# Comparison of formation energy, minimum direct gap and lattice parameter a across crystals of space group R-3m

Calculations with TM in VASP were carried out for 8 crystals of space group R-3m, and the resulting formation energy, minimum direct gap and lattice parameter a are tabulated below.

```
crystal,formation energy (eV/atom),minimum direct gap (eV),a (Å)
LaSiO,-2.19,0.79,3.95
ScSiO,-2.15,0.88,3.61
LiInO2,-1.86,2.60,3.18
LiInS2,-1.03,2.10,3.72
LiInSe2,-0.87,1.30,3.89
NbCuN2,-0.42,0.61,3.12
NbAgN2,-0.35,0.91,3.12
BP,-0.30,2.45,3.19
```

Of the crystals listed, LiInO2 has the largest minimum direct gap (2.60 eV), while NbCuN2 has the smallest minimum direct gap (0.61 eV). If the crystals are sorted by formation energy, the values of minimum direct gap show no recognisable trend. A mean minimum direct gap of 2.00 eV is obtained for the 3 crystals that contain indium, and one of 1.13 eV for the rest.